For 11 crystals of space group P6/mmm that contain gold, we calculated density of states near the Fermi level and lattice parameter a with PBEsol as implemented in the unnamed plane-wave code, and the results are collected below.

```json
[
  {"crystal": "AuC6", "DOS within 0.2 eV of the Fermi level (states/eV per atom)": 0.19, "a (Å)": 4.2532},
  {"crystal": "KAu2", "DOS within 0.2 eV of the Fermi level (states/eV per atom)": 0.21, "a (Å)": 4.5989},
  {"crystal": "NbAu2", "DOS within 0.2 eV of the Fermi level (states/eV per atom)": 0.31, "a (Å)": 4.6204},
  {"crystal": "CsAu2", "DOS within 0.2 eV of the Fermi level (states/eV per atom)": 0.21, "a (Å)": 4.6283},
  {"crystal": "ThAu2", "DOS within 0.2 eV of the Fermi level (states/eV per atom)": 0.61, "a (Å)": 4.7477},
  {"crystal": "BaAu2", "DOS within 0.2 eV of the Fermi level (states/eV per atom)": 0.34, "a (Å)": 4.7765},
  {"crystal": "NaAu2", "DOS within 0.2 eV of the Fermi level (states/eV per atom)": 0.25, "a (Å)": 4.8150},
  {"crystal": "In2Ni3Au", "DOS within 0.2 eV of the Fermi level (states/eV per atom)": 0.81, "a (Å)": 5.1069},
  {"crystal": "Ni3AuSn2", "DOS within 0.2 eV of the Fermi level (states/eV per atom)": 0.59, "a (Å)": 5.1989},
  {"crystal": "BaAu5", "DOS within 0.2 eV of the Fermi level (states/eV per atom)": 0.43, "a (Å)": 5.7156},
  {"crystal": "SrGa2Au3", "DOS within 0.2 eV of the Fermi level (states/eV per atom)": 0.44, "a (Å)": 5.8773}
]
```

The highest density of states near the Fermi level in the table belongs to In2Ni3Au (0.81 states/eV per atom), the lowest to AuC6 (0.19 states/eV per atom). The density of states near the Fermi level and the lattice parameter a tend to go up together: where the density of states near the Fermi level is higher, the lattice parameter a is mostly larger as well. The tendency does not hold for ThAu2 and BaAu5. The density of states near the Fermi level is 0.61 states/eV per atom for ThAu2 and 0.43 states/eV per atom for BaAu5, while the lattice parameter a is 4.7477 Å and 5.7156 Å respectively, so the lattice parameter a of ThAu2 is smaller.